### Density and lattice parameter a across crystals of space group P3m1 that contain sulfur

For 10 crystals of space group P3m1 that contain sulfur, we calculated the density and lattice parameter a with PBE+D3(BJ), using ABINIT 10.8.3, and collect the results here. The mean atomic mass column is taken from the formulas rather than computed.

```
crystal	mean atomic mass (u)	density (g/cm³)	a (Å)
HgSiCS	68	7.22	3.324
In4Se3S	91	5.26	3.995
CdSiCS	46	4.97	3.326
Ga4TeSe2S	75	4.94	3.815
AlGa3Te2SeS	75	4.71	3.888
Ga4TeSeS2	69	4.70	3.771
Al3GaTe2SeS	65	4.05	3.862
Al2Ga2Se3S	58	4.05	3.704
Al4Te2SeS	59	3.71	3.860
Al4Se3S	47	3.29	3.683
```

Of all entries, In4Se3S has the largest lattice parameter a, at 3.995 Å, and HgSiCS the smallest, at 3.324 Å. As the mean atomic mass rises, the lattice parameter a mostly rises too, though not in every case. HgSiCS runs against this trend: its mean atomic mass is higher than that of Al2Ga2Se3S (68 u against 58 u), yet its lattice parameter a, at 3.324 Å, is smaller than the 3.704 Å of Al2Ga2Se3S.